# Surface energy and mean nearest-neighbour distance of films with (010) faces that contain cobalt

Calculated values of surface energy and mean nearest-neighbour distance for 13 films with (010) faces that contain cobalt are collected in the table. The calculations used EAM in LAMMPS 22 Jul 2025.

```
crystal          crystal structure    film  surface energy (J/m²)  mean nearest-neighbour distance (Å)
FeCo2Pt(010)                  C2/m   7.7 Å                   2.57                               2.4870
Al2CoNi2(010)                 Imm2   3.5 Å                   2.48                               2.5178
CoNiPt(010)                   Imm2   9.1 Å                   2.41                               2.5214
Co9Cu(010)                    Amm2  12.5 Å                   2.31                               2.4815
Fe3CoNiPt(010)                Amm2   5.6 Å                   2.15                               2.4814
Co3NiCu(010)                  Imm2   3.5 Å                   1.97                               2.4863
Fe2CoNi(010)                    Cm   5.0 Å                   1.93                               2.4459
FeCoNi(010)                   Imm2   3.5 Å                   1.89                               2.4680
FeCo(010)                     Cmmm   4.0 Å                   1.80                               2.4252
Fe3Co2Ni(010)                 Cmmm   5.8 Å                   1.73                               2.4307
TiAl2CoPt2(010)               Amm2   5.8 Å                   1.67                               2.6517
CoCuAg(010)                 P2_1/m   5.4 Å                   1.44                               2.5137
CoCuAg2(010)                  C2/m   4.0 Å                   1.38                               2.5813
```

Across the table, the surface energy and the mean nearest-neighbour distance vary without a clear connection. TiAl2CoPt2(010) shows the largest mean nearest-neighbour distance here (2.6517 Å), FeCo(010) the smallest (2.4252 Å).